### Crystals of space group I-4m2: minimum optical phonon frequency, formation energy and shear modulus

Here we have 11 crystals of space group I-4m2, and the table gives their minimum optical phonon frequency, formation energy and shear modulus as we calculate them with MACE-MPA-0 in MACE 0.3.16.

```
crystal    min. optical phonon at Γ (cm⁻¹)  formation energy (eV/atom)  shear modulus (GPa)
Cd5Te4Se                              28.4                      -0.512                 11.9
Ge3SnPb2                              33.2                       0.180                 13.3
BaCoPtAs2                             53.9                      -0.623                 22.8
LuTaO4                                59.7                      -3.444                 48.6
Ga2InAs2P                             60.7                      -0.311                 30.5
HfCoPdSi2                             88.1                      -0.709                 70.7
NbAl2Ir                              103.6                      -0.488                 54.4
ZrNbGe2O8                            115.7                      -2.418                 75.5
HfNbGe2O8                            123.8                      -2.462                 78.6
ScTaSi2O8                            151.7                      -3.095                 95.4
NiPtSi                               179.8                      -0.607                 50.8
```

Shear modulus and minimum optical phonon frequency tend to move together here: a higher shear modulus usually comes with a higher minimum optical phonon frequency. ZrNbGe2O8 breaks this: its shear modulus is 75.5 GPa against 50.8 GPa for NiPtSi, so it has the higher shear modulus, yet its minimum optical phonon frequency of 115.7 cm⁻¹ is lower than the 179.8 cm⁻¹ of NiPtSi.